The table below lists the ionisation energy and minimum direct gap of 9 films with (010) faces, calculated with HSE06@PBE in GPAW 26.7.0. All crystal structures had first been relaxed with PBEsol, and the calculations were then carried out on those structures.

| crystal | crystal structure | film | ionisation energy (eV) | minimum direct gap (eV) |
|---|---|---|---|---|
| GeSnO4(010) | Cmmm | 9.8 Å | 8.5 | 2.500 |
| SrSnS3(010) | Pnma | 3.9 Å | 7.3 | 3.738 |
| Ta2O5(010) | Pmmn | 13.0 Å | 6.8 | 3.810 |
| BaCSNCl(010) | P2_1/m | 9.1 Å | 6.4 | 5.270 |
| Sn2S3(010) | Pnma | 7.6 Å | 6.3 | 2.515 |
| Na2Zn2S3(010) | P2_1/c | 10.6 Å | 5.8 | 3.462 |
| Ga5AsP4(010) | Cm | 7.8 Å | 5.7 | 2.162 |
| MgGeAs2(010) | Pna2_1 | 12.6 Å | 5.6 | 1.992 |
| AlGaIn2As4(010) | Cm | 8.3 Å | 5.4 | 1.775 |

We can see a general tendency here: where the ionisation energy is higher, the minimum direct gap is mostly larger as well. The tendency does not hold for GeSnO4(010) and BaCSNCl(010). With a higher ionisation energy (8.5 eV against 6.4 eV), GeSnO4(010) still has a smaller minimum direct gap (2.500 eV against 5.270 eV). Although the ionisation energy of BaCSNCl(010), 6.4 eV, is close to that of Sn2S3(010), 6.3 eV, the minimum direct gap of the two is clearly different: 5.270 eV against 2.515 eV.